# Films with (11-20) faces, mean nearest-neighbour distance and minimum direct gap from calculation

For 12 films with (11-20) faces, mean nearest-neighbour distance and minimum direct gap were computed at the PBE level using VASP and are summarized in the table.

```
crystal	crystal structure	film	mean nearest-neighbour distance (Å)	minimum direct gap (eV)
CsRbICl(11-20)	R3m	7.7 Å	3.4218	3.3
GeSn2Te2Se(11-20)	P3m1	4.3 Å	2.7911	1.0
AgSbTe2(11-20)	R-3m	8.7 Å	2.7857	0.5
CaZn2Sb2(11-20)	P-3m1	6.7 Å	2.7779	0.7
Ga3SbAsP(11-20)	P3m1	8.2 Å	2.4542	1.1
Al2AsP(11-20)	R3m	4.0 Å	2.3484	2.2
CuAgCl2(11-20)	P3m1	7.9 Å	2.3340	1.3
Al4GaP5(11-20)	R3m	3.9 Å	2.3018	2.3
NaYF4(11-20)	R-3m	3.9 Å	2.1750	6.6
ScGaIn2O6(11-20)	P-6m2	5.1 Å	1.9774	1.6
KBrO3(11-20)	R3m	9.1 Å	1.9135	4.4
SiPbC2(11-20)	P6_3mc	6.8 Å	1.8222	0.5
```

CsRbICl(11-20) has the largest mean nearest-neighbour distance in the table (3.4218 Å), and SiPbC2(11-20) has the smallest mean nearest-neighbour distance (1.8222 Å). Minimum direct gap varies independently of mean nearest-neighbour distance across the listed crystals, as far as the table shows.